11 crystals of space group Cm with their Young's modulus and formation energy, calculated with PET-MAD-S 1.6+D3(BJ) in UPET. The mean atomic mass is not a calculated result. It follows from the formula. Some of these crystals exist only on paper, and calculations of this kind cannot tell whether they can be made.

| crystal | Young's modulus (GPa) | formation energy (eV/atom) | mean atomic mass (u) |
|---|---|---|---|
| Sb2Te2Se | 44 | −0.192 | 116 |
| AlGaIn2Sb4 | 61 | −0.203 | 102 |
| BiSbTe3 | 40 | −0.221 | 143 |
| Sb4Te2Se3S | 44 | −0.221 | 101 |
| In3AsP2 | 75 | −0.354 | 80 |
| AlIn7Te8 | 34 | −0.459 | 116 |
| Al6SbAsP4 | 106 | −0.578 | 40 |
| InB5PN5 | 121 | −0.947 | 22 |
| GaB5PN5 | 135 | −0.999 | 19 |
| AlB5PN5 | 136 | −1.026 | 15 |
| I3ClF12 | 20 | −1.305 | 40 |

The highest Young's modulus belongs to AlB5PN5 at 136 GPa, the lowest Young's modulus to I3ClF12 at 20 GPa. Crystals with a higher Young's modulus mostly have a lower mean atomic mass. Against the trend, Sb2Te2Se has a higher Young's modulus than I3ClF12, 44 GPa against 20 GPa, while its mean atomic mass of 116 u is higher than the 40 u of I3ClF12.